Table of band gap and lattice parameter a for crystals of space group P1

Each of the 15 crystals of space group P1 in the table has its band gap and lattice parameter a from a calculation with HSE06, run in VASP 6.6.1.

```
crystal        band gap (eV)   a (Å)
Be2SiSnSb3As             0.6  5.8105
MgIn2SnAs4               0.6  7.4221
HfTi3Se8                 0.8  6.1957
Be2SiSnSbAs3             0.9  5.5762
Al5Ga3P4N4               1.1  6.0272
BeCu2GeTeSe3             1.2  5.6172
Be2SiGeAs3P              1.3  5.2968
Ga4Te5Se                 1.6  7.1891
Cd4Si3GeAs4P4            1.8  6.7822
Ga2TeSe2                 2.0  6.9059
Al3GaTe2Se2S2            2.8  7.2054
Ga3InS6                  2.9  6.5884
SnO2                     4.1  5.8114
GeO2                     5.7  5.1846
SiO2                     7.6  4.9250
```

Of all entries, MgIn2SnAs4 shows the largest lattice parameter a and SiO2 the smallest lattice parameter a. In this table, the band gap and the lattice parameter a show no clear relation. In the series SiO2 4.9250 Å, GeO2 5.1846 Å, SnO2 5.8114 Å, only one element changes, moving down its group, and each step raises the lattice parameter a.